Entries: 10 crystals of space group R3m that contain silver. Columns: formation energy and volume per atom, as calculated with PBE in VASP. Only the mean atomic mass is not computed here. It is derived from the formula.

\begin{tabular}{lrrr}
\hline
crystal & formation energy (eV/atom) & mean atomic mass (u) & volume per atom (Å³) \\
\hline
NdMg12Fe12Ag4 & 0.20 & 53.0 & 16.6 \\
LiAgIBr & -0.87 & 80.4 & 26.2 \\
Cu3Ag2BrCl4 & -0.40 & 62.8 & 23.1 \\
Li4CuAgAs2 & -0.48 & 43.6 & 14.7 \\
Li4CuAgP2 & -0.48 & 32.6 & 13.3 \\
Li4CuAgSb2 & -0.44 & 55.3 & 17.2 \\
GaAgSn & 0.08 & 98.8 & 21.9 \\
AlAgO2 & -1.89 & 41.7 & 11.1 \\
Li4CuAgBi2 & -0.33 & 77.1 & 18.7 \\
AgPtIr3 & 0.17 & 175.9 & 15.3 \\
\hline
\end{tabular}

In most cases a larger volume per atom comes with a higher mean atomic mass. Cu3Ag2BrCl4 and AgPtIr3 run against this: Cu3Ag2BrCl4 has the larger volume per atom (23.1 Å³ against 15.3 Å³), yet its mean atomic mass is lower, 62.8 u against 175.9 u.